## Results for crystals that contain yttrium: basal-plane thermal expansion coefficient at 300 K, elastic constant C44 and elastic constant C33

The table below lists the basal-plane thermal expansion coefficient at 300 K, elastic constant C44 and elastic constant C33 of 10 crystals that contain yttrium, which we calculate with PBEsol in Quantum ESPRESSO 7.5.

\begin{tabular}{lrrr}
\hline
crystal & basal-plane thermal expansion coefficient at 300 K (×10⁻⁶/K) & C44 (GPa) & C33 (GPa) \\
\hline
RbYTe2 (R-3m) & 14.2 & 20.4 & 51.10 \\
CsYTe2 (R-3m) & 14.1 & 20.7 & 56.96 \\
LiYS2 (R-3m) & 16.0 & 24.2 & 77.26 \\
RbYS2 (R-3m) & 11.9 & 28.2 & 83.14 \\
RbYO2 (R-3m) & 10.8 & 33.7 & 154.96 \\
NaYO2 (R-3m) & 10.2 & 35.1 & 122.04 \\
YScGaN3 (P3m1) & 10.4 & 79.7 & 375.68 \\
Y2O3 (P-3m1) & 9.4 & 87.3 & 182.08 \\
YSc2N3 (P-3m1) & 8.5 & 148.5 & 401.57 \\
YB2 (P6/mmm) & 5.2 & 172.1 & 351.09 \\
\hline
\end{tabular}

- The basal-plane thermal expansion coefficient at 300 K is largest for LiYS2, at 16.0 ×10⁻⁶/K, and smallest for YB2, at 5.2 ×10⁻⁶/K.
- The table shows a general tendency for the elastic constant C44 to decrease as the basal-plane thermal expansion coefficient at 300 K increases, although not in every case.
- An exception is LiYS2: its basal-plane thermal expansion coefficient at 300 K of 16.0 ×10⁻⁶/K is larger than that of RbYTe2 (14.2 ×10⁻⁶/K), while its elastic constant C44 of 24.2 GPa is higher than that of RbYTe2 (20.4 GPa).